## Films with (10-10) faces: calculated ionisation energy and minimum direct gap

Each row of the table below is one of 6 films with (10-10) faces. The columns give the ionisation energy and minimum direct gap, which we calculated with revPBE in GPAW. All structures had been relaxed with PBE before we ran the calculations described here.

```
crystal,crystal structure,film,ionisation energy (eV),minimum direct gap (eV)
BeTe(10-10),wurtzite,13.8 Å,5.2,3.112
C(10-10),P6_3/mmc,"8.7 Å, H-capped",3.0,2.125
InP(10-10),wurtzite,14.6 Å,5.1,0.926
MgCd2Se3(10-10),P6_3mc,11.3 Å,5.8,1.542
CdS(10-10),wurtzite,3.6 Å,5.7,2.218
GaP(10-10),wurtzite,13.5 Å,5.1,1.643
```

We also compared the minimum direct gap with the ionisation energy, but in this table the two showed no clear relation. Looking down the ionisation energy column, we found the largest value for MgCd2Se3(10-10) (5.8 eV) and the smallest for C(10-10) (3.0 eV).